The following data cover 13 films with (0001) faces. For each crystal they give the surface energy, minimum direct gap and electron affinity, calculated with PBEsol in VASP.

\begin{tabular}{lrrrrr}
\hline
crystal & crystal structure & film & surface energy (J/m²) & minimum direct gap (eV) & electron affinity (eV) \\
\hline
SiO2(0001) & P3\_221 & 10.9 Å & 2.409 & 3.8 & 4.66 \\
GeO2(0001) & P3\_121 & 5.7 Å & 1.728 & 2.1 & 6.06 \\
AlGaO3(0001) & R-3 & 8.8 Å & 1.123 & 3.7 & 2.96 \\
Ga2O3(0001) & R-3c & 11.2 Å & 1.113 & 2.8 & 4.12 \\
La2O3(0001) & P-3m1 & 18.1 Å & 0.768 & 4.0 & 1.61 \\
CaMg2Sb2(0001) & P-3m1 & 22.4 Å & 0.586 & 1.6 & 2.88 \\
SnO2(0001) & P3\_121 & 12.5 Å & 0.351 & 1.5 & 5.79 \\
Na3Sb(0001) & P6\_3/mmc & 14.2 Å & 0.284 & 0.5 & 2.28 \\
GeSb2Te2Se2(0001) & R-3m & 13.0 Å & 0.278 & 0.6 & 3.87 \\
RbSn3(0001) & P6\_3/mmc & 10.7 Å & 0.277 & 0.4 & 3.34 \\
Rb3Sb(0001) & P6\_3/mmc & 16.7 Å & 0.174 & 0.4 & 1.88 \\
AlInTe3(0001) & R-3 & 6.5 Å & 0.167 & 0.6 & 4.74 \\
InCu3O2(0001) & R-3m & 6.5 Å & 0.107 & 0.9 & 3.90 \\
\hline
\end{tabular}

The data show a tendency for the surface energy and the minimum direct gap to move together. A crystal with a higher surface energy mostly has a larger minimum direct gap. The trend does not hold for GeO2(0001) relative to La2O3(0001). The surface energy is higher for GeO2(0001) (1.728 J/m²) than for La2O3(0001) (0.768 J/m²). The minimum direct gap of GeO2(0001) (2.1 eV) is nonetheless smaller than that of La2O3(0001) (4.0 eV). Across the table, the surface energy is highest for SiO2(0001) and lowest for InCu3O2(0001). The two values are 2.409 J/m² and 0.107 J/m².